We calculate the Young's modulus and lattice parameter a of 8 crystals of the CsCl type with SCAN, using VASP 6.6.1, and collect the results in the table below.

```
crystal  Young's modulus (GPa)  a (Å)
HfRu                       288   3.20
ZrRu                       244   3.26
AlPd                       175   3.03
CuPd                       147   2.97
ScAg                        99   3.39
MgAg                        96   3.27
CdAg                        50   3.33
CaPd                        49   3.50
```

At the top of the range for lattice parameter a stands CaPd with 3.50 Å. At the bottom stands CuPd with 2.97 Å. Most crystals that have a larger lattice parameter a show a lower Young's modulus. Compare HfRu with CuPd: HfRu has the larger lattice parameter a, 3.20 Å against 2.97 Å, while its Young's modulus of 288 GPa is higher than the 147 GPa of CuPd. ZrRu and MgAg show that a similar lattice parameter a (3.26 Å and 3.27 Å) can go with clearly different Young's moduli (244 GPa and 96 GPa).